Calculated with PBE+D4 in CP2K 2026.2: in-plane Young's modulus and minimum direct gap of 7 single layers.

```
crystal  in-plane Young's modulus (N/m)  minimum direct gap (eV)
BN                                278.4                     4.65
AlN                               115.2                     4.23
Al2SeS                             79.2                     2.70
InS                                54.8                     1.91
GaTlSeS                            53.7                     0.41
InSe                               50.0                     1.69
InTe                               44.2                     1.64
```

Sorting by minimum direct gap brings out a trend. A larger minimum direct gap generally means a higher in-plane Young's modulus. InSe and GaTlSeS go against this. InSe has the larger minimum direct gap (1.69 eV against 0.41 eV), yet its in-plane Young's modulus is lower: 50.0 N/m against 53.7 N/m.

Mean minimum direct gap: 1.60 eV for the 3 crystals that contain selenium, 3.11 eV for the others. The minimum direct gap ranges from 0.41 eV for GaTlSeS to 4.65 eV for BN.